**Crystals that contain chromium and their density of states near the Fermi level, degree of spin polarisation near the Fermi level and maximum atomic spin moment**

We calculated the density of states near the Fermi level, degree of spin polarisation near the Fermi level and maximum atomic spin moment of 10 crystals that contain chromium with PBE in SIESTA. The results are collected in the table below. Before these calculations, the structures had been relaxed with PBEsol, which is a different method.

```
crystal     structure  DOS within 0.2 eV of the Fermi level (states/eV per atom)  degree of spin polarisation (%)  max. spin moment of an atom (μB)
RbCrCuN2        P-4m2                                                      0.297                               88                             2.038
HfCr2N3        I4/mmm                                                      0.320                               27                             2.608
VCrO4            Cmmm                                                      0.324                               98                             2.187
Ta2CrN3           P-6                                                      0.349                               71                             1.459
HfTiCrN3         P3m1                                                      0.371                                2                             2.067
HfCr3N4          Cmmm                                                      0.371                               30                             2.600
Hf2Nb2CrC5        R3m                                                      0.384                               21                             1.746
HfTaCrN3         Imm2                                                      0.397                                3                             2.305
CrSn2          P6_222                                                      0.658                                2                             2.824
CrFeRh4Ge2       R-3m                                                      0.869                               18                             3.065
```

The table shows a tendency for the degree of spin polarisation near the Fermi level to decrease as the density of states near the Fermi level increases. Some crystals do not fit this tendency. The tendency does not hold for CrFeRh4Ge2 and HfTiCrN3. For CrFeRh4Ge2, the density of states near the Fermi level is 0.869 states/eV per atom and the degree of spin polarisation near the Fermi level is 18 %. For HfTiCrN3, they are 0.371 states/eV per atom and 2 %. So CrFeRh4Ge2 has the higher density of states near the Fermi level but the higher degree of spin polarisation near the Fermi level.

The density of states near the Fermi level is highest for CrFeRh4Ge2, at 0.869 states/eV per atom, and lowest for RbCrCuN2, at 0.297 states/eV per atom. Compare HfCr2N3 and VCrO4. Their densities of states near the Fermi level are close, 0.320 states/eV per atom against 0.324 states/eV per atom. Their degrees of spin polarisation near the Fermi level are not: 27 % against 98 %. For the 6 crystals that contain nitrogen, the mean density of states near the Fermi level is 0.351 states/eV per atom, compared with 0.559 states/eV per atom for the others.